Crystals that contain lithium: calculated net spin moment per atom, volume per atom and formation energy

What follows is a table of 9 crystals that contain lithium together with their net spin moment per atom, volume per atom and formation energy, each value calculated with PBE in VASP.

```
crystal      structure  net moment per atom (μB)  volume per atom (Å³)  formation energy (eV/atom)
LiMn2Ge3      I4_1/amd                       0.0                  14.1                       -0.03
NaLiCuW2O8          P1                       0.1                  12.0                       -1.91
Li4IrRuO6           C2                       0.2                   9.2                       -1.48
Li2NbCr3O8        R-3m                       0.6                  10.7                       -2.22
LiMnPO4           Pnma                       0.7                  11.1                       -2.13
Ca3Li8Co4        Fm-3m                       0.3                  18.4                        0.30
LiFe3Co3Si4        R3m                       0.5                  11.6                       -0.40
Li8MnAg4          Fmm2                       0.0                  16.9                       -0.09
LiMnF3             R-3                       1.0                  11.6                       -2.57
```

For most pairs of crystals in the table, the one whose formation energy is higher has the smaller net spin moment per atom. The comparison between Ca3Li8Co4 and NaLiCuW2O8 departs from this pattern, since Ca3Li8Co4 has the higher formation energy, 0.30 eV/atom against -1.91 eV/atom, while its net spin moment per atom is larger, 0.3 μB against 0.1 μB.